### Calculated band gap and effective hole mass for crystals that contain scandium

In this example, SIESTA and WC were used to calculate the band gap and effective hole mass for 17 crystals that contain scandium, and the results are collected in the table below. These calculations start from structures that had already been relaxed with PBE. Strictly speaking, the mean atomic mass is not a result of these calculations but a value that follows from the formula.

<table>
<tr><th>crystal</th><th>band gap (eV)</th><th>hole mass (mₑ)</th><th>mean atomic mass (u)</th></tr>
<tr><td>Cs2ScCuI6 (Fm-3m)</td><td>1.61</td><td>0.64</td><td>114</td></tr>
<tr><td>ScAl2GaO6 (R3)</td><td>4.33</td><td>1.66</td><td>26</td></tr>
<tr><td>LuScAl2O6 (P-3m1)</td><td>3.68</td><td>1.12</td><td>37</td></tr>
<tr><td>Sc5AlN6 (P31m)</td><td>0.67</td><td>0.37</td><td>28</td></tr>
<tr><td>ScGaInN3 (Imm2)</td><td>0.98</td><td>0.47</td><td>45</td></tr>
<tr><td>ScGaIn2N4 (P3m1)</td><td>0.83</td><td>0.63</td><td>50</td></tr>
<tr><td>Sc2GaN3 (Immm)</td><td>0.79</td><td>0.42</td><td>34</td></tr>
<tr><td>YSc2In2N5 (R3m)</td><td>1.19</td><td>0.42</td><td>48</td></tr>
<tr><td>ScGaCu2O4 (P312)</td><td>1.47</td><td>2.99</td><td>38</td></tr>
<tr><td>ScGaCu2O4 (P-31m)</td><td>1.46</td><td>2.41</td><td>38</td></tr>
<tr><td>ScAl2InO6 (R3)</td><td>3.26</td><td>2.14</td><td>31</td></tr>
<tr><td>Sc4GaInN6 (Pmmn)</td><td>0.93</td><td>0.52</td><td>37</td></tr>
<tr><td>LuScGa2O6 (P-3m1)</td><td>2.31</td><td>1.12</td><td>46</td></tr>
<tr><td>Sc2AlGaIn2N6 (Pmm2)</td><td>1.40</td><td>0.48</td><td>42</td></tr>
<tr><td>YSc3In2N6 (Cm)</td><td>0.90</td><td>0.45</td><td>45</td></tr>
<tr><td>LaScAl2O6 (R32)</td><td>3.73</td><td>0.98</td><td>33</td></tr>
<tr><td>Sc4InN5 (C2/m)</td><td>0.68</td><td>0.49</td><td>36</td></tr>
</table>

Among these crystals, ScAl2GaO6 has the largest band gap (4.33 eV). The smallest value, 0.67 eV, is found for Sc5AlN6. As a general pattern, the effective hole mass tends to be larger where the band gap is larger. Some crystals may not follow it. Not every pair follows it. Compare LaScAl2O6 and ScGaCu2O4 (P312): the band gap of LaScAl2O6 is 3.73 eV, that of ScGaCu2O4 (P312) is 1.47 eV, but for the effective hole mass we find 0.98 mₑ for LaScAl2O6 and 2.99 mₑ for ScGaCu2O4 (P312), so the effective hole mass of LaScAl2O6 is smaller. On average, the band gap is 2.89 eV for the 7 crystals that contain oxygen and 1.00 eV for the remaining ones.